The table below lists mean nearest-neighbour distance and maximum zone-centre phonon frequency without LO shift for 11 crystals of three elements. All values are calculated, using AM05 in SIESTA.

```
crystal         structure  mean nearest-neighbour distance (Å)  max. phonon at Γ, no LO shift (cm⁻¹)
CaCuSb           P6_3/mmc                               2.7942                                 233.1
Ca3PbO              Pm-3m                               2.6103                                 285.5
Cu3SbS4             I-42m                               2.3044                                 308.1
TaNiSi       half-Heusler                               2.4266                                 318.7
AlRu2W            Heusler                               2.6306                                 324.2
AlCuTe2               R3m                               2.5775                                 367.8
BaAlSi              P-6m2                               2.8370                                 420.1
SrZrN2               R-3m                               2.3567                                 584.4
CaHfO3   cubic perovskite                               2.2061                                 628.0
GaBN2                P3m1                               1.6587                                1064.4
SiCO4               F-43m                               1.4118                                1288.3
```

The largest mean nearest-neighbour distance in the table belongs to BaAlSi (2.8370 Å). The smallest belongs to SiCO4 (1.4118 Å). Mean nearest-neighbour distance and maximum zone-centre phonon frequency without LO shift tend to go opposite ways. Where the mean nearest-neighbour distance is larger, the maximum zone-centre phonon frequency without LO shift is usually lower. Compare BaAlSi with Cu3SbS4. BaAlSi has a larger mean nearest-neighbour distance (2.8370 Å against 2.3044 Å). Its maximum zone-centre phonon frequency without LO shift, though, is higher: 420.1 cm⁻¹ against 308.1 cm⁻¹.